**Results for crystals that contain germanium: band gap and effective electron mass**

The following table holds band gap and effective electron mass of 13 crystals that contain germanium, as computed with PBEsol in GPAW. The structures come from an earlier relaxation with rev-vdW-DF2, a different method from the one used here. Mean atomic mass needs no calculation. The formula fixes it.

```
crystal            band gap (eV)  mean atomic mass (u)  electron mass (mₑ)
Ge3PbSe3S (Pm)              0.58                  86.8                0.31
ScGe2SbTe5 (P3m1)           0.40                 105.6                0.42
GeBi3SbS7 (P3m1)            0.49                  87.1                0.23
Ge7SnSe6S2 (Pm)             0.56                  72.8                0.23
Sc4GeTe7 (P-3m1)            0.36                  95.5                0.58
Ge2BiSbTe5 (P3m1)           0.40                 123.8                0.12
Ge2SbS2I3 (Cmcm)            0.66                  89.0                0.21
Ge3SnSe2S2 (Pm)             0.70                  69.8                0.22
GeBi3SbTe7 (P3m1)           0.34                 142.9                0.11
Ge2SeS (Pmn2_1)             0.72                  64.1                0.27
Sc3GeSbSe7 (P3m1)           0.41                  73.5                0.91
Ge2NF (Aem2)                0.43                  44.6                0.28
GeBiSbTe4 (R3m)             0.33                 130.5                0.11
```

The mean atomic mass and the band gap tend to move in opposite directions: a higher mean atomic mass usually comes with a smaller band gap. Not every pair follows the pattern. For Ge2SbS2I3 and Ge2NF, the mean atomic masses are 89.0 u and 44.6 u, so Ge2SbS2I3 has the higher mean atomic mass, yet the band gaps are 0.66 eV and 0.43 eV, and the band gap of Ge2SbS2I3 is the larger one. The comparison of GeBi3SbS7 with Sc3GeSbSe7 yields a further exception. Here GeBi3SbS7 shows the higher mean atomic mass, 87.1 u against 73.5 u for Sc3GeSbSe7, and still its band gap is larger, namely 0.49 eV rather than 0.41 eV. Averaged over the 6 crystals that contain sulfur, the band gap is 0.62 eV, against 0.38 eV for the rest.